For 9 crystals of two elements, the volume per atom and density listed here come from calculations with PET-OMAD-S, carried out in UPET 0.3.1. The mean atomic mass listed in the table is not a result of the calculations. It follows directly from the chemical formula.

| crystal | volume per atom (Å³) | density (g/cm³) | mean atomic mass (u) |
|---|---|---|---|
| Al5Mo3 (P4/mmm) | 14.96 | 5.864 | 53 |
| BaH2 (Pnma) | 17.66 | 4.367 | 46 |
| GaBr3 (R-3c) | 25.57 | 5.023 | 77 |
| MgPb2 (P-6m2) | 27.27 | 8.904 | 146 |
| CaPd (CsCl type) | 20.84 | 5.836 | 73 |
| Mo3Sb7 (Im-3m) | 21.48 | 8.816 | 114 |
| Mg3Al (P6_3/mmc) | 20.47 | 2.026 | 25 |
| PbTe (WC type) | 33.81 | 8.222 | 167 |
| Ni2Si3 (P-3m1) | 12.38 | 5.408 | 40 |

Of all the crystals listed, MgPb2 has the highest density, namely 8.904 g/cm³, and Mg3Al the lowest, namely 2.026 g/cm³. As a rule, crystals with a higher mean atomic mass here also have a higher density, though the pattern is not without exceptions. GaBr3 and Al5Mo3 go against the tendency: GaBr3 has the higher mean atomic mass of the two (77 u against 53 u), while its density is lower (5.023 g/cm³ against 5.864 g/cm³). At first sight it seems odd that GaBr3 is the less dense of the two, since its atoms are heavier than those of Al5Mo3. The explanation lies in space: each atom of GaBr3 takes up 25.57 Å³ on average, against 14.96 Å³ for Al5Mo3, and that more than offsets the extra mass.